This memo covers 9 crystals that contain sulfur. Their Young's modulus, Debye temperature and heat capacity at 300 K were calculated with UPET 0.3.1 using PET-OMAD-S, and the results are tabulated below. Unlike the other columns, the mean atomic mass is fixed by the formula and not calculated.

| crystal | Young's modulus (GPa) | elastic Debye temperature (K) | mean atomic mass (u) | isobaric heat capacity at 300 K (J/(K·mol of atoms)) |
|---|---|---|---|---|
| Sr4SeS3 (Pm-3m) | 76.1 | 304.3 | 66 | 24.3 |
| YTaS4 (P2/c) | 80.1 | 290.1 | 66 | 22.8 |
| Be4SeS3 (P-43m) | 145.7 | 602.1 | 26 | 18.7 |
| K7NaS4 (P-43m) | 25.3 | 240.7 | 35 | 25.1 |
| Ga2S3 (Cc) | 60.3 | 311.0 | 47 | 22.5 |
| Cd4Te3S (Cm) | 36.7 | 163.5 | 108 | 24.2 |
| ZnCdSeS (R3m) | 58.7 | 242.6 | 72 | 23.6 |
| HfS2 (Fd-3m) | 72.2 | 258.3 | 81 | 22.8 |
| ReTeS (F-43m) | 102.1 | 250.1 | 115 | 22.6 |

The highest heat capacity at 300 K belongs to K7NaS4 (25.1 J/(K·mol of atoms)) and the lowest to Be4SeS3 (18.7 J/(K·mol of atoms)). Broadly, Young's modulus and heat capacity at 300 K move in opposite directions: where the Young's modulus is higher, the heat capacity at 300 K is usually lower. YTaS4 and Ga2S3 are an exception: the Young's modulus of YTaS4 is higher (80.1 GPa against 60.3 GPa), but its heat capacity at 300 K of 22.8 J/(K·mol of atoms) is higher than that of Ga2S3 (22.5 J/(K·mol of atoms)). Sr4SeS3 and ZnCdSeS should be flagged as well. In spite of the higher Young's modulus of Sr4SeS3 (76.1 GPa, compared with 58.7 GPa for ZnCdSeS), the heat capacity at 300 K of Sr4SeS3 is higher, at 24.3 J/(K·mol of atoms) against 23.6 J/(K·mol of atoms).